**Calculated maximum atomic spin moments of crystals of four elements**

The table below lists the maximum atomic spin moments of 16 crystals of four elements, as they were calculated with optB88-vdW in VASP. All structures used here had first been relaxed with PBEsol. The mean atomic mass listed in the table followed from the formula alone, not from the calculations.

| crystal | mean atomic mass (u) | max. spin moment of an atom (μB) |
|---|---|---|
| Mn2CdSiO6 (P-3m1) | 35 | 3.514 |
| MnFeNi4Pd2 (P4/mmm) | 70 | 3.446 |
| LiNbCrO4 (P4_322) | 31 | 2.975 |
| FeCo3Ni3Pd2 (P31m) | 69 | 2.713 |
| Fe5Co6NiPt2 (P4mm) | 77 | 2.690 |
| Fe5Co6CuPt2 (P4mm) | 78 | 2.658 |
| LiNbCoO4 (P4_322) | 32 | 2.528 |
| Fe2Co3Ni3Pd (P31m) | 63 | 2.513 |
| MgCoHg2O4 (Cm) | 69 | 2.386 |
| MgCoSn2O4 (Cm) | 48 | 2.173 |
| CoNiCuPt (Pmmm) | 94 | 1.721 |
| CoCu2PbSe4 (I-42m) | 89 | 1.497 |
| YTiAl2O6 (P4/mmm) | 29 | 1.014 |
| VW2MoO10 (Cm) | 48 | 0.805 |
| Co3Pd2PtSi3 (Amm2) | 74 | 0.421 |
| V2CoNiSi2 (P-4m2) | 46 | 0.287 |

The mean atomic mass and the maximum atomic spin moment did not show any clear connection here. The maximum atomic spin moment ranged from 0.287 μB for V2CoNiSi2 to 3.514 μB for Mn2CdSiO6.